# Films with (100) faces: mean nearest-neighbour distance and maximum atomic spin moment

Below are calculated values of the mean nearest-neighbour distance and maximum atomic spin moment for 8 films with (100) faces. The method throughout was PBEsol, run in VASP 6.6.1.

| crystal | crystal structure | film | mean nearest-neighbour distance (Å) | max. spin moment of an atom (μB) |
|---|---|---|---|---|
| Mn2Cu3(100) | C2/m | 7.3 Å | 2.4998 | 3.77 |
| Cr2SbAs(100) | Pmn2_1 | 3.6 Å | 2.4590 | 2.74 |
| FeCoNi3(100) | – | 7 Å, Co at the surface | 2.3875 | 2.68 |
| FeCo4(100) | C2/m | 10.7 Å | 2.4017 | 2.59 |
| TaVO4(100) | I-4m2 | 7.7 Å | 1.9120 | 1.79 |
| VO2(100) | rutile | 11.3 Å | 1.8437 | 1.26 |
| CeCuSb2(100) | P4/nmm | 4.3 Å | 2.7588 | 0.83 |
| VRh2Sn(100) | I4/mmm | 4.0 Å | 2.5798 | 0.00 |

In this table there is no clear relation between maximum atomic spin moment and mean nearest-neighbour distance. For mean nearest-neighbour distance, the extremes are CeCuSb2(100) at 2.7588 Å and VO2(100) at 1.8437 Å, the former being the largest and the latter the smallest in the set.